Computed distance to the site's neighbours and change in volume per atom for a set of point defects in crystals that contain rhodium

We calculate the distance to the site's neighbours and change in volume per atom of 7 point defects in crystals that contain rhodium with PET-MAD-S 1.6, using UPET 0.3.1, and collect the results in the table below.

| crystal | crystal structure | defect | mean distance to neighbours (Å) | change in volume (%) |
|---|---|---|---|---|
| Rh2As | antifluorite | 12.5% Sb | 2.57 | 2.1 |
| LaRhGe3 | I4mm | Sn-doped, cell of 25 atoms | 2.69 | 1.7 |
| Nb2Al5Cu2Rh5 | P4mm | 20% Sn | 2.79 | 3.5 |
| Rh | fcc | Mg-doped, cell of 27 atoms | 2.68 | 0.2 |
| Rh2Ru5 | C2/m | Ir-doped, cell of 35 atoms | 2.69 | 0.2 |
| RhRu5 | Pmm2 | 12.5% Ag | 2.72 | 0.4 |
| Al2CuRh | Pmm2 | Ag-doped, cell of 24 atoms | 2.67 | 2.1 |

In this table the distance to the site's neighbours does not follow the change in volume per atom in any clear way.